Calculated density of states near the Fermi level and work function for films with (111) faces that contain gold

Below you'll find the density of states near the Fermi level and work function of 14 films with (111) faces that contain gold. Everything was calculated in Quantum ESPRESSO at the PBEsol level.

```
crystal         crystal structure                     film  DOS within 0.2 eV of the Fermi level (states/eV per atom)  work function (eV)
AuPt2(111)                      –  14 Å, Au at the surface                                                      1.226               5.470
Au(111)                       fcc                   11.8 Å                                                      0.307               5.339
Au2Ru3(111)                     –  11 Å, Au at the surface                                                      0.793               5.308
Au2Rh3(111)                     –  11 Å, Au at the surface                                                      1.141               5.304
Cu3Au(111)             Cu3Au type                    4.3 Å                                                      0.314               5.107
CoAu(111)                       –   8 Å, Au at the surface                                                      0.399               5.091
Ni2Au3(111)                     –  12 Å, Ni at the surface                                                      1.486               4.905
Ni2Au(111)                      –   7 Å, Ni at the surface                                                      2.194               4.880
Cu2Au(111)                      –   7 Å, Cu at the surface                                                      0.346               4.741
Ag2Au(111)                      –   7 Å, Ag at the surface                                                      0.315               4.733
Ag2Au3(111)                     –  12 Å, Ag at the surface                                                      0.290               4.701
Li2Au3Pd3(111)                  –   9 Å, Pd at the surface                                                      0.372               4.672
Ti3Au(111)             Cu3Au type                   13.9 Å                                                      1.609               4.363
Li2Al3Au3(111)                  –   9 Å, Al at the surface                                                      0.366               4.141
```

As far as this table goes, density of states near the Fermi level and work function look unrelated.